# Crystals of the CdI2 type and their calculated volume per atom and density

For 6 crystals of the CdI2 type the table gives volume per atom and density. The numbers were calculated with PBE, run in VASP. The mean atomic mass column comes from the formula alone, not from the calculations.

```
crystal  volume per atom (Å³)  density (g/cm³)  mean atomic mass (u)
Pt2Ir                   15.24             21.2                194.13
Hf2H                    15.46             12.8                119.33
CaPt2                   18.29             13.0                143.41
TaHg2                   20.51             15.7                194.04
NaLi2                   25.53              0.8                 12.29
La2Ir                   35.11              7.4                156.68
```

The largest volume per atom belongs to La2Ir, at 35.11 Å³, and the smallest volume per atom to Pt2Ir, at 15.24 Å³. On the whole, the crystals with a higher density are the ones with a smaller volume per atom. Compare TaHg2 and Hf2H. The density of TaHg2 is higher (15.7 g/cm³ against 12.8 g/cm³), but its volume per atom is larger (20.51 Å³ against 15.46 Å³). Compared with Hf2H, TaHg2 has more volume per atom but is still denser. Its atoms weigh 194.04 u on average, against 119.33 u for Hf2H. With density equal to mean atomic mass over volume per atom, the heavier atoms explain the result.